This table brings together the Young's modulus, Poisson's ratio and volume per atom of 6 crystals of the NiAs type. The numbers come from calculations with PET-OMat-S in UPET.

```json
[
  {"crystal": "GeSn", "Young's modulus (GPa)": 31.10, "Poisson's ratio": 0.39, "volume per atom (Å³)": 25.4},
  {"crystal": "GaAs", "Young's modulus (GPa)": 33.04, "Poisson's ratio": 0.43, "volume per atom (Å³)": 19.7},
  {"crystal": "SiGe", "Young's modulus (GPa)": 39.84, "Poisson's ratio": 0.39, "volume per atom (Å³)": 18.4},
  {"crystal": "SmTe", "Young's modulus (GPa)": 61.13, "Poisson's ratio": 0.32, "volume per atom (Å³)": 31.6},
  {"crystal": "TaAs", "Young's modulus (GPa)": 250.89, "Poisson's ratio": 0.25, "volume per atom (Å³)": 17.5},
  {"crystal": "NbN", "Young's modulus (GPa)": 447.91, "Poisson's ratio": 0.27, "volume per atom (Å³)": 10.9}
]
```

Among these crystals, GaAs has the highest Poisson's ratio, at 0.43, while TaAs has the lowest Poisson's ratio, at 0.25. The Poisson's ratio and the Young's modulus pull in opposite directions. A higher Poisson's ratio usually means a lower Young's modulus. An exception to this trend shows up with GaAs and GeSn. Although GaAs has the higher Poisson's ratio of the two (0.43 against 0.39), its Young's modulus is higher, at 33.04 GPa against 31.10 GPa.